# A survey of gap between filled and empty levels and maximum atomic spin moment in point defects in crystals that contain oxygen

For 12 point defects in crystals that contain oxygen we collect here the gap between filled and empty levels and maximum atomic spin moment, obtained from calculations with SCAN in VASP. The geometries used here come from an earlier relaxation with PBE.

```
crystal    crystal structure                                                                 defect  gap between filled and empty levels (eV)  max. spin moment of an atom (μB)
GeO2                  rutile                                             As-doped, cell of 24 atoms                                       0.9                             0.343
ZnCoO3                   R-3                                           Co vacancy, cell of 39 atoms                                       0.0                             0.761
BPO4                     I-4                                       B interstitial, cell of 31 atoms                                       1.2                             0.361
SnSiO4                C222_1                                       H interstitial, cell of 25 atoms                                       0.7                             0.418
SiO2                P4_12_12                                       H interstitial, cell of 25 atoms                                       4.0                             0.379
MnCO3                   R-3c                                             Cu-doped, cell of 40 atoms                                       0.0                             4.572
LiIO3                   P6_3                                     Li-on-I antisite, cell of 30 atoms                                       0.0                             0.210
MgZnO2                    Cm  Mg vacancy, −2% biaxial strain in the (10-10) plane, cell of 31 atoms                                       0.0                             0.297
CdAg2O4             I4_1/amd                                           Ag vacancy, cell of 27 atoms                                       0.0                             0.585
SrTi2PbO6               Pmm2                              O vacancy (site 1 of 4), cell of 29 atoms                                       0.1                             0.000
AlIn3O6                   R3                                             Zn-doped, cell of 40 atoms                                       0.0                             0.110
WO3                   P4/nmm                                       H interstitial, cell of 33 atoms                                       0.6                             0.380
```

In this table, the maximum atomic spin moment and the gap between filled and empty levels show no clear relation to each other. The maximum atomic spin moment spans a range from 0.000 μB for the O vacancy in SrTi2PbO6 to 4.572 μB for Cu-doped MnCO3.